### Point defects in crystals that contain germanium: maximum shift of a host atom and outward shift of the neighbours

Shown below are 11 point defects in crystals that contain germanium with their maximum shift of a host atom and outward shift of the neighbours. All values were calculated with GFN1-xTB using tblite 0.8.0.

\begin{tabular}{lrrrr}
\hline
crystal & crystal structure & defect & max. shift of a host atom (Å) & mean outward shift of neighbours (Å) \\
\hline
Si3Ge5C4 & Pm & Si-on-C antisite (site 3 of 4), cell of 24 atoms & 0.409 & 0.25 \\
SiGe & Pmma & Ge-on-Si antisite, cell of 32 atoms & 0.041 & 0.04 \\
Si6Ge5C & P3m1 & Ge-on-Si antisite (site 2 of 6), cell of 36 atoms & 0.042 & 0.03 \\
Si3Ge5 & Cm & Si-on-Ge antisite (site 7 of 10), cell of 32 atoms & 0.048 & -0.04 \\
Si2GeSn & P3m1 & Si-on-Ge antisite, cell of 36 atoms & 0.063 & -0.05 \\
SiGe3 & P3m1 & Ge vacancy (next to 3 Ge and 1 Si), cell of 35 atoms & 0.134 & -0.10 \\
SiGe2Sn & P-4m2 & Ge-on-Sn antisite, cell of 32 atoms & 0.148 & -0.15 \\
Si3Ge2Sn & P3m1 & Sn vacancy, cell of 23 atoms & 0.457 & -0.28 \\
Si3Ge4Sn & Pmm2 & Sn vacancy, cell of 31 atoms & 0.448 & -0.30 \\
GeC & P-6m2 & C-on-Ge antisite, cell of 36 atoms & 0.335 & -0.32 \\
Si4Ge5Sn & Imm2 & Ge vacancy (next to 4 Si), cell of 29 atoms & 2.305 & -0.62 \\
\hline
\end{tabular}

The maximum shift of a host atom and the outward shift of the neighbours broadly move in opposite directions: where the maximum shift of a host atom is larger, the outward shift of the neighbours is mostly smaller. The trend does not hold everywhere. Compared with the Si-on-Ge antisite in Si2GeSn, the Si-on-C antisite in Si3Ge5C4 has a larger maximum shift of a host atom (0.409 Å against 0.063 Å), but its outward shift of the neighbours is larger (0.25 Å against -0.05 Å). The same holds for the Sn vacancy in Si3Ge2Sn and the C-on-Ge antisite in GeC: although the Sn vacancy in Si3Ge2Sn has a larger maximum shift of a host atom, 0.457 Å compared with 0.335 Å, its outward shift of the neighbours (-0.28 Å) is larger than that of the C-on-Ge antisite in GeC (-0.32 Å). Of the crystals in the table, the Ge vacancy in Si4Ge5Sn has the largest maximum shift of a host atom at 2.305 Å, and the Ge-on-Si antisite in SiGe has the smallest, at 0.041 Å.